# Crystals of three elements compared by elastic constant C13 and transverse speed of sound

For 15 crystals of three elements the table gives elastic constant C13 and transverse speed of sound. The numbers were calculated with SevenNet-0, run in SevenNet 0.13.0.

\begin{tabular}{lrrr}
\hline
crystal & structure & C13 (GPa) & transverse speed of sound (km/s) \\
\hline
Ba3Zr2O7 & I4/mmm & 68.3 & 3.28 \\
Ga5InP6 & R3 & 47.5 & 2.71 \\
PbSb2O6 & P-31m & 50.4 & 2.47 \\
Sc3AlN4 & R-3m & 133.4 & 5.01 \\
TiMoC & R3m & 116.2 & 3.48 \\
NiPdSn2 & P-3m1 & 95.7 & 1.42 \\
TiNbC2 & P4/mmm & 133.9 & 4.62 \\
Hf2SN2 & P-3m1 & 106.1 & 2.25 \\
CsMgBr3 & R-3m & 8.4 & 1.37 \\
Ba2ZnS3 & P-6 & 9.3 & 1.64 \\
Ti2NbN3 & P-3m1 & 217.2 & 4.01 \\
Mg2Ni3B & R-3m & 91.5 & 3.04 \\
La5YO9 & P3m1 & 78.8 & 1.94 \\
Al2NiCu & P3m1 & 104.1 & 2.60 \\
MgGeN2 & I-42d & 126.0 & 4.10 \\
\hline
\end{tabular}

A higher transverse speed of sound usually comes with a higher elastic constant C13 here, with some exceptions. Ba3Zr2O7 breaks this: its transverse speed of sound is higher than that of Hf2SN2, 3.28 km/s against 2.25 km/s, yet its elastic constant C13 is lower, 68.3 GPa against 106.1 GPa.